Results for mean nearest-neighbour distance and density of crystals that contain tungsten

For 9 crystals that contain tungsten, the mean nearest-neighbour distance and density were calculated with SevenNet-l3i5 using SevenNet, and the values are given below. Unlike the other columns, the mean atomic mass follows directly from the formula.

| crystal | mean atomic mass (u) | mean nearest-neighbour distance (Å) | density (g/cm³) |
|---|---|---|---|
| Ca3WO6 (R-3) | 40.0 | 2.07 | 4.607 |
| Al3WMo2O12 (C2/m) | 36.0 | 1.91 | 5.738 |
| TaWSi4 (C2/m) | 79.5 | 2.64 | 9.281 |
| TiWC2 (P-6m2) | 63.9 | 2.16 | 10.122 |
| TaWMoP3 (P3m1) | 92.3 | 2.47 | 10.123 |
| HfW2MoN4 (P-6m2) | 87.3 | 2.21 | 13.613 |
| TaW2MoN4 (P3m1) | 87.6 | 2.18 | 13.786 |
| TaNbW5Mo (R3m) | 161.1 | 2.74 | 16.193 |
| W3Mo (P2/m) | 161.9 | 2.75 | 16.654 |

The mean nearest-neighbour distance ranges from 1.91 Å for Al3WMo2O12 to 2.75 Å for W3Mo. Where the mean nearest-neighbour distance is larger, the mean atomic mass is mostly higher too. One exception is given by TaWSi4, whose mean nearest-neighbour distance (2.64 Å) is larger than that of TaW2MoN4 (2.18 Å) while its mean atomic mass (79.5 u) is lower than that of TaW2MoN4 (87.6 u).

It should be kept in mind that the possibility of making all of these crystals is not shown by such calculations. Some of them exist only on paper.